The lattice parameter a and density reported here for 18 crystals with the spinel structure are calculated values. They were obtained with GPAW, using PBEsol. The mean atomic mass is not a calculated quantity. It follows directly from the chemical formula.

| crystal | a (Å) | density (g/cm³) | mean atomic mass (u) |
|---|---|---|---|
| Y2ZnSe4 | 11.34 | 5.1 | 79.9 |
| ZnIn2Se4 | 11.10 | 5.9 | 87.3 |
| Lu2ZnS4 | 10.69 | 5.9 | 77.7 |
| Ga2CdS4 | 10.38 | 4.5 | 54.3 |
| CuRh2Se4 | 10.25 | 7.2 | 83.6 |
| Ti2CuS4 | 9.89 | 3.9 | 41.1 |
| Cd2SnO4 | 9.17 | 7.0 | 58.2 |
| MnIn2O4 | 9.02 | 6.3 | 49.8 |
| CdRh2O4 | 8.79 | 7.5 | 54.6 |
| Zn2SnO4 | 8.63 | 6.5 | 44.8 |
| MgRh2O4 | 8.56 | 6.2 | 42.0 |
| Ti2MnO4 | 8.49 | 4.7 | 30.7 |
| CoRh2O4 | 8.47 | 7.2 | 47.0 |
| MnAl2O4 | 8.23 | 4.1 | 24.7 |
| GeNi2O4 | 8.22 | 6.1 | 36.3 |
| Fe2SiO4 | 8.19 | 4.9 | 29.1 |
| Al2CoO4 | 8.11 | 4.4 | 25.3 |
| MgCo2O4 | 8.09 | 5.2 | 29.5 |

In general, a larger lattice parameter a is accompanied by a higher mean atomic mass. One deviation from the trend is found when Ti2CuS4 is compared with CdRh2O4: with a larger lattice parameter a (9.89 Å against 8.79 Å), Ti2CuS4 nevertheless has a mean atomic mass that is lower (41.1 u against 54.6 u).